# Point defects in crystals that contain barium and their maximum gap near the Fermi level, maximum atomic spin moment and defect formation energy

Listed here are 8 point defects in crystals that contain barium with their maximum gap near the Fermi level, maximum atomic spin moment and defect formation energy, calculated with PBEsol in GPAW 26.7.0.

| crystal | crystal structure | defect | max. gap near the Fermi level (eV) | max. spin moment of an atom (μB) | defect formation energy (eV) |
|---|---|---|---|---|---|
| BaSrTi2O6 | Cm | Ti vacancy (site 2 of 2), cell of 29 atoms | 1.7 | 0.42 | 14.9 |
| Ba2ScCuO4 | P4/mmm | Cu vacancy, cell of 31 atoms | 2.3 | 0.19 | 2.0 |
| BaTiO3 | Amm2 | Ti vacancy, cell of 29 atoms | 2.4 | 0.28 | 14.6 |
| BaZrO3 | cubic perovskite | Ba vacancy, cell of 34 atoms | 3.3 | 0.08 | 8.7 |
| Ba4Ta2O9 | P6_3/m | Ba vacancy (site 2 of 3), cell of 29 atoms | 3.9 | 0.19 | 8.4 |
| BaCl2 | Pnma | Cl vacancy (3-fold site), cell of 23 atoms | 4.0 | 0.02 | 4.4 |
| Ba2Hf7O16 | R-3 | Hf vacancy (6-fold site), cell of 24 atoms | 4.4 | 0.32 | 18.6 |
| BaClF | P4/nmm | Ba vacancy, cell of 23 atoms | 5.9 | 0.14 | 11.4 |

There is a tendency for the maximum atomic spin moment to increase with the defect formation energy. The tendency does not hold for the Ba vacancy in BaZrO3 and the Cu vacancy in Ba2ScCuO4. Although the defect formation energy of the Ba vacancy in BaZrO3 is higher (8.7 eV against 2.0 eV), its maximum atomic spin moment is smaller (0.08 μB against 0.19 μB). Of all entries, the Hf vacancy in Ba2Hf7O16 has the highest defect formation energy (18.6 eV). The Cu vacancy in Ba2ScCuO4 has the lowest (2.0 eV).